Calculated change in volume per atom, distance to the site's neighbours and density of states near the Fermi level for point defects in crystals that contain aluminium

The following table gives calculated values of change in volume per atom, distance to the site's neighbours and density of states near the Fermi level for 6 point defects in crystals that contain aluminium. All calculations used HSE03 and were run in the unnamed code.

| crystal | crystal structure | defect | change in volume (%) | mean distance to neighbours (Å) | DOS within 0.4 eV of the Fermi level (states/eV per atom) |
|---|---|---|---|---|---|
| AlNi | CsCl type | Sn-doped, cell of 32 atoms | 3.997 | 2.69 | 0.28 |
| Ti2AlC | P6_3/mmc | S-doped, cell of 32 atoms | 2.003 | 2.25 | 0.35 |
| AlCo | CsCl type | Cu-doped, cell of 32 atoms | 1.117 | 2.47 | 0.27 |
| TaAlCo2 | Heusler | Zr-doped, cell of 32 atoms | 0.987 | 2.63 | 0.32 |
| Ti3AlC | Pm-3m | Pb-doped, cell of 40 atoms | 0.781 | 3.00 | 0.53 |
| AlPt3 | I4/mcm | Si-doped, cell of 32 atoms | -0.015 | 2.74 | 0.40 |

Reading down the density of states near the Fermi level column, the highest value is that of Pb-doped Ti3AlC, 0.53 states/eV per atom, and the lowest value is that of Cu-doped AlCo, 0.27 states/eV per atom. Crystals with a higher density of states near the Fermi level tend to have a smaller change in volume per atom. Compare Sn-doped AlNi and Cu-doped AlCo: the density of states near the Fermi level is 0.28 states/eV per atom for Sn-doped AlNi and 0.27 states/eV per atom for Cu-doped AlCo, so Sn-doped AlNi has the higher density of states near the Fermi level. Its change in volume per atom, however, is larger: 3.997 % against 1.117 %.